I ran PBEsol calculations in VASP for 18 crystals of space group C2/m and collected their mean nearest-neighbour distance and formation energy in the table below. I did not calculate the mean atomic mass. It is fixed by the formula of each crystal.

| crystal | mean atomic mass (u) | mean nearest-neighbour distance (Å) | formation energy (eV/atom) |
|---|---|---|---|
| NbRe2Mo | 140.3 | 2.710 | −0.040 |
| YTlTeS | 113.2 | 2.919 | −1.265 |
| SbTeSe | 109.4 | 2.670 | −0.124 |
| TaAsP | 95.6 | 2.534 | −0.627 |
| Ru3OsAs8 | 91.1 | 2.436 | −0.377 |
| SrLaGa8 | 78.4 | 2.691 | −0.489 |
| TiTa2C3 | 74.3 | 2.178 | −0.799 |
| TiSn3Se4S4 | 70.7 | 2.544 | −0.536 |
| Hf4Cr3N7 | 69.1 | 2.120 | −1.368 |
| Ta2Nb2VN5 | 66.9 | 2.127 | −1.163 |
| Ta2Nb5N7 | 66.0 | 2.165 | −1.199 |
| CoCu3 | 62.4 | 2.456 | 0.125 |
| Zr2Ti3N5 | 39.6 | 2.124 | −1.898 |
| Co3NiSi8 | 38.3 | 2.294 | −0.578 |
| VInO4 | 38.3 | 1.773 | −2.100 |
| Sc2AlGaInN5 | 37.1 | 2.156 | −1.062 |
| ZrSi3O8 | 25.3 | 1.809 | −2.853 |
| Si2C3 | 18.4 | 1.721 | 0.589 |

Sorting by mean atomic mass roughly sorts by mean nearest-neighbour distance too, since higher mean atomic masses tend to come with larger mean nearest-neighbour distances. Hf4Cr3N7 and Co3NiSi8 go against this. Hf4Cr3N7 has the higher mean atomic mass of the two, 69.1 u compared with 38.3 u, but its mean nearest-neighbour distance, 2.120 Å, is smaller than the 2.294 Å of Co3NiSi8. Calculations of this kind leave open whether all these crystals can be made. Some of them exist only on paper.